# Fermi velocity and density of states near the Fermi level of crystals that contain gold

The table below lists the Fermi velocity and density of states near the Fermi level of 13 crystals that contain gold, all calculated with optB88-vdW in SIESTA.

\begin{tabular}{lrr}
\hline
crystal & mean Fermi velocity (×10⁵ m/s) & DOS within 0.2 eV of the Fermi level (states/eV per atom) \\
\hline
AuO2 (Fmmm) & 2.19 & 0.9 \\
AuO2 (R-3m) & 2.28 & 0.8 \\
Ag2AuRu (Pmm2) & 3.44 & 0.8 \\
TiAlAu2 (Heusler) & 4.17 & 0.6 \\
GaAuTeSe (R3m) & 4.25 & 0.7 \\
La2AuPt (Amm2) & 4.67 & 0.8 \\
Ni2AuSn (Heusler) & 6.25 & 0.6 \\
LiMgAuSn (F-43m) & 8.54 & 0.2 \\
AgAu2Pd (F-43m) & 9.37 & 0.3 \\
Li2GaAu (F-43m) & 10.21 & 0.3 \\
Li2AuSn (F-43m) & 10.25 & 0.3 \\
Al2Au (antifluorite) & 11.04 & 0.3 \\
BeAu2 (I4/mmm) & 11.19 & 0.2 \\
\hline
\end{tabular}

The Fermi velocity is highest for BeAu2 (11.19 ×10⁵ m/s) and lowest for AuO2 (Fmmm) (2.19 ×10⁵ m/s). On the whole, the Fermi velocity goes down as the density of states near the Fermi level goes up: where the density of states near the Fermi level is higher, the Fermi velocity is mostly lower.

An example that does not fit is Li2AuSn, whose density of states near the Fermi level of 0.3 states/eV per atom is higher than the 0.2 states/eV per atom of LiMgAuSn, while its Fermi velocity, at 10.25 ×10⁵ m/s, is higher than the 8.54 ×10⁵ m/s of LiMgAuSn. If you separate out the 3 crystals that contain lithium, their mean Fermi velocity is 9.67 ×10⁵ m/s, compared with 5.88 ×10⁵ m/s for the rest.